# Table of lattice parameter c, mean nearest-neighbour distance and density for crystals of space group I4mm that contain germanium

We calculated the lattice parameter c, mean nearest-neighbour distance and density of 8 crystals of space group I4mm that contain germanium with LDA in GPAW 26.7.0, and the table summarizes the results. Keep in mind that the mean atomic mass is taken from the formula and is not an outcome of the calculations.

| crystal | c (Å) | mean atomic mass (u) | mean nearest-neighbour distance (Å) | density (g/cm³) |
|---|---|---|---|---|
| CsPtGe3 | 10.445 | 109 | 2.7213 | 8.39 |
| SrPtGe3 | 9.972 | 100 | 2.6246 | 8.43 |
| WSiGe | 7.957 | 95 | 2.6095 | 11.34 |
| MoSiGe | 7.957 | 66 | 2.6003 | 7.89 |
| VSiGe | 7.912 | 51 | 2.5610 | 6.39 |
| LaIrGe3 | 9.969 | 110 | 2.5606 | 9.53 |
| LaRhGe3 | 9.947 | 92 | 2.5506 | 8.05 |
| LaFeGe3 | 9.801 | 83 | 2.4326 | 7.67 |

The lattice parameter c is largest for CsPtGe3 (10.445 Å) and smallest for VSiGe (7.912 Å). The mean atomic mass and the lattice parameter c tend to go together in this table: a higher mean atomic mass usually comes with a larger lattice parameter c. The trend does not hold for WSiGe and LaFeGe3. The mean atomic mass is 95 u for WSiGe and 83 u for LaFeGe3, while the lattice parameter c is 7.957 Å and 9.801 Å respectively, so the lattice parameter c of WSiGe is smaller. The mean lattice parameter c is 7.942 Å for the 3 crystals that contain silicon and 10.027 Å for all others.